### Maximum zone-centre phonon frequency without LO shift, minimum optical phonon frequency and formation energy of crystals of three elements

The table lists maximum zone-centre phonon frequency without LO shift, minimum optical phonon frequency and formation energy for 10 crystals of three elements. All values were calculated with r2SCAN in VASP.

| crystal | structure | max. phonon at Γ, no LO shift (cm⁻¹) | min. optical phonon at Γ (cm⁻¹) | formation energy (eV/atom) |
|---|---|---|---|---|
| BaCN2 | R-3m | 2033.17 | 161.21 | -0.9941 |
| CaHfN2 | R-3m | 637.22 | 133.29 | -1.8881 |
| ZrRuN2 | R-3m | 591.41 | 90.33 | -0.9483 |
| Mg2CdO3 | I4/mmm | 582.63 | 139.46 | -2.3150 |
| TaSn2B | P3m1 | 463.76 | 77.37 | 0.5016 |
| ZrSiSe | P4/nmm | 344.32 | 110.70 | -1.2050 |
| Ga2TeS | P4/mmm | 192.65 | -141.94 | -0.2447 |
| AlInAu6 | P4/mmm | 185.82 | 35.52 | -0.1462 |
| CaCd2Sb2 | P-3m1 | 166.57 | 46.87 | -0.5869 |
| ThNiSn | half-Heusler | 153.11 | 142.31 | -0.7468 |

Formation energy and minimum optical phonon frequency tend to move in opposite directions. Where the formation energy is higher, the minimum optical phonon frequency is mostly lower. ThNiSn goes against this: its formation energy is higher than that of ZrSiSe (-0.7468 eV/atom against -1.2050 eV/atom), yet its minimum optical phonon frequency is higher (142.31 cm⁻¹ against 110.70 cm⁻¹). The formation energy of TaSn2B is 0.5016 eV/atom, the highest here. The formation energy of Mg2CdO3 is -2.3150 eV/atom, the lowest here. Some frequencies below may be negative. These are imaginary frequencies, and they mean the structure is not stable in this form.